The table below holds the degree of spin polarisation near the Fermi level, density of states near the Fermi level and maximum atomic spin moment for 8 crystals of two elements. All values are computed with optB86b-vdW in VASP. The geometries were relaxed with PBE in a separate step before I ran these calculations.

```json
[
  {"crystal": "Mn2Sb", "structure": "P-62m", "degree of spin polarisation (%)": 72.2, "DOS within 0.2 eV of the Fermi level (states/eV per atom)": 0.994, "max. spin moment of an atom (μB)": 3.04},
  {"crystal": "Mn2As", "structure": "P-62m", "degree of spin polarisation (%)": 63.6, "DOS within 0.2 eV of the Fermi level (states/eV per atom)": 0.939, "max. spin moment of an atom (μB)": 3.01},
  {"crystal": "MnZn3", "structure": "Cu3Au type", "degree of spin polarisation (%)": 26.2, "DOS within 0.2 eV of the Fermi level (states/eV per atom)": 0.592, "max. spin moment of an atom (μB)": 2.78},
  {"crystal": "Mn2P", "structure": "P-62m", "degree of spin polarisation (%)": 47.6, "DOS within 0.2 eV of the Fermi level (states/eV per atom)": 0.914, "max. spin moment of an atom (μB)": 2.63},
  {"crystal": "V2Te3", "structure": "R-3", "degree of spin polarisation (%)": 85.4, "DOS within 0.2 eV of the Fermi level (states/eV per atom)": 1.042, "max. spin moment of an atom (μB)": 2.03},
  {"crystal": "CoCu", "structure": "WC type", "degree of spin polarisation (%)": 67.3, "DOS within 0.2 eV of the Fermi level (states/eV per atom)": 1.050, "max. spin moment of an atom (μB)": 1.57},
  {"crystal": "AlFe", "structure": "CsCl type", "degree of spin polarisation (%)": 73.7, "DOS within 0.2 eV of the Fermi level (states/eV per atom)": 1.128, "max. spin moment of an atom (μB)": 0.74},
  {"crystal": "NiCu", "structure": "R-3m", "degree of spin polarisation (%)": 18.0, "DOS within 0.2 eV of the Fermi level (states/eV per atom)": 0.879, "max. spin moment of an atom (μB)": 0.14}
]
```

The density of states near the Fermi level ranges from 0.592 states/eV per atom for MnZn3 up to 1.128 states/eV per atom for AlFe. On the whole, a higher density of states near the Fermi level goes with a higher degree of spin polarisation near the Fermi level in this table. This does not hold for CoCu and Mn2Sb: CoCu has the higher density of states near the Fermi level of the two, 1.050 states/eV per atom against 0.994 states/eV per atom, and still the lower degree of spin polarisation near the Fermi level, 67.3 % against 72.2 %.